# Crystals with the Heusler structure compared by lattice parameter a, degree of spin polarisation near the Fermi level and maximum atomic spin moment

We report lattice parameter a, degree of spin polarisation near the Fermi level and maximum atomic spin moment of 10 crystals with the Heusler structure, all computed with PBE using VASP.

| crystal | a (Å) | degree of spin polarisation (%) | max. spin moment of an atom (μB) |
|---|---|---|---|
| TiCo2Bi | 6.228 | 64 | 0.9 |
| TmYAg2 | 7.294 | 73 | 1.3 |
| CoAg2Pb | 6.713 | 83 | 1.6 |
| Mn2FeSi | 5.598 | 21 | 2.1 |
| Cr2GaCo | 5.890 | 61 | 2.2 |
| MgFeCo2 | 5.811 | 52 | 2.6 |
| Mn2FeIr | 5.876 | 82 | 2.7 |
| VFeRu2 | 5.980 | 9 | 3.0 |
| FeRu2Sn | 6.220 | 58 | 3.1 |
| Ba2NdIn | 8.718 | 83 | 3.5 |

The lattice parameter a ranges from 5.598 Å for Mn2FeSi to 8.718 Å for Ba2NdIn. Crystals with a higher degree of spin polarisation near the Fermi level mostly have a larger lattice parameter a as well. The trend does not hold for Mn2FeIr and FeRu2Sn: with a higher degree of spin polarisation near the Fermi level (82 % against 58 %), Mn2FeIr has a smaller lattice parameter a (5.876 Å against 6.220 Å). The degree of spin polarisation near the Fermi level barely separates Mn2FeIr (82 %) from Ba2NdIn (83 %), whereas the lattice parameter a does: 5.876 Å against 8.718 Å. The 5 crystals that contain iron have a mean lattice parameter a of 5.897 Å, against 6.969 Å for the rest.